**Computed surface energy and work function across films that contain carbon**

For 9 films that contain carbon, the surface energy and work function shown below come from calculations with PBE, run in VASP.

```
crystal        crystal structure    film  surface energy (J/m²)  work function (eV)
Hf2TiWC4(010)               C2/m   4.8 Å                  3.315                 3.8
Ti3WC4(11-20)               R-3m   6.1 Å                  3.221                 3.9
ZrHfCN(11-20)                R3m   9.8 Å                  3.082                 3.2
NbC(110)               rock salt  14.3 Å                  2.972                 3.9
Nb2AlC(10-10)           P6_3/mmc  10.8 Å                  2.809                 4.0
Nb2CN(100)                  Imm2   9.0 Å                  2.640                 4.0
HfTiSiC(010)              Pmc2_1  14.4 Å                  1.944                 4.0
Si2PbC3(100)                Imm2   4.9 Å                  1.767                 4.5
RuCS(100)                 Pmn2_1   4.3 Å                  0.914                 4.6
```

Where the surface energy is higher, the work function is mostly smaller. The tendency has exceptions, among them Hf2TiWC4(010) and ZrHfCN(11-20). Although the surface energy of Hf2TiWC4(010) is higher, at 3.315 J/m² against 3.082 J/m², its work function is larger: 3.8 eV against 3.2 eV. RuCS(100) tops the list for work function with 4.6 eV, while ZrHfCN(11-20) comes last with 3.2 eV. The 3 crystals that contain hafnium have a mean work function of 3.7 eV, the others one of 4.2 eV.